### Maximum atomic spin moments of crystals of space group R3m

Using VASP with PBEsol, I obtained maximum atomic spin moments for 11 crystals of space group R3m. These are listed in the table. Before these calculations, I had relaxed the crystal structures with PBE. The column with the mean atomic mass comes from the formulas, not from the calculations. These calculations do not show whether all of these crystals can be made, and some of them exist only on paper.

| crystal | mean atomic mass (u) | max. spin moment of an atom (μB) |
|---|---|---|
| FeCoNiPt | 92 | 2.73 |
| Mn2CoAuSb2 | 102 | 3.79 |
| MgMnSe2 | 59 | 4.33 |
| Mn2CoCuSb2 | 79 | 3.72 |
| FeCoNiPd | 70 | 2.73 |
| Fe2Co2Ni2PdPt | 81 | 2.78 |
| K2ReBr3Cl3 | 68 | 2.32 |
| Mn2CoAgSb2 | 87 | 3.81 |
| Mn2Fe2Co2PdPt | 80 | 3.46 |
| LiFeO2 | 24 | 3.81 |
| HfTi4Cr2N7 | 41 | 2.41 |

The largest maximum atomic spin moment in the table belongs to MgMnSe2 (4.33 μB), the smallest to K2ReBr3Cl3 (2.32 μB). Comparing the maximum atomic spin moment with the mean atomic mass, I find no consistent pattern.